### Calculated ionisation energy and band gap for films with (010) faces

The table below lists ionisation energy and band gap for 8 films with (010) faces. All values were calculated with HSE06@PBE in GPAW. I took structures that had already been relaxed with r2SCAN.

```
crystal        crystal structure    film  ionisation energy (eV)  band gap (eV)
HgP4(010)                 P2_1/c  10.4 Å                   5.231            1.1
In4AsP3(010)                  Cm   6.3 Å                   5.786            1.8
BiSI(010)                   Pnma   6.2 Å                   6.135            2.3
MgZn2Se3(010)               Imm2  18.3 Å                   6.685            2.9
HfGeO4(010)                 Cmmm  13.3 Å                   8.667            3.2
PbSnS2(010)                 Amm2   6.2 Å                   5.138            1.3
AlGa2As3(010)             Cmc2_1   3.5 Å                   5.870            2.8
HfO2(010)                 Pca2_1   5.0 Å                   8.362            5.3
```

Crystals with a higher ionisation energy mostly have a larger band gap as well. It is a tendency, not a strict rule. Against this, HgP4(010) has a higher ionisation energy than PbSnS2(010) (5.231 eV against 5.138 eV). Its band gap, 1.1 eV, is smaller than that of PbSnS2(010), 1.3 eV.